# Results for crystals of space group R-3: band gaps

With PBE0@PBE in GPAW, the band gaps were calculated for 12 crystals of space group R-3, and the table collects the results. Structural relaxation had been carried out separately, with PBE. Unlike the other columns, the mean atomic mass is fixed by the formula alone.

<table>
<tr><th>crystal</th><th>band gap (eV)</th><th>mean atomic mass (u)</th></tr>
<tr><td>Lu2O3</td><td>6.57</td><td>80</td></tr>
<tr><td>Ba2TaBiO6</td><td>4.47</td><td>76</td></tr>
<tr><td>CsAuC2N2</td><td>5.50</td><td>64</td></tr>
<tr><td>Ba2LaSbO6</td><td>6.32</td><td>63</td></tr>
<tr><td>GaInS3</td><td>1.70</td><td>56</td></tr>
<tr><td>InTlF6</td><td>5.14</td><td>54</td></tr>
<tr><td>La4Zr3O12</td><td>6.60</td><td>54</td></tr>
<tr><td>Sr2LaRuO6</td><td>3.06</td><td>51</td></tr>
<tr><td>NaTaO3</td><td>7.22</td><td>50</td></tr>
<tr><td>TaHO3</td><td>5.13</td><td>46</td></tr>
<tr><td>WSO6</td><td>4.27</td><td>39</td></tr>
<tr><td>Cs2SnH6O6</td><td>6.03</td><td>32</td></tr>
</table>

No crystal in the table exceeds the band gap of NaTaO3 (7.22 eV), and none falls below that of GaInS3 (1.70 eV). No evident pattern links the mean atomic mass to the band gap among these crystals. Sr2LaRuO6 and NaTaO3 have nearly the same mean atomic mass, 51 u and 50 u, but clearly different values of band gap, 3.06 eV and 7.22 eV.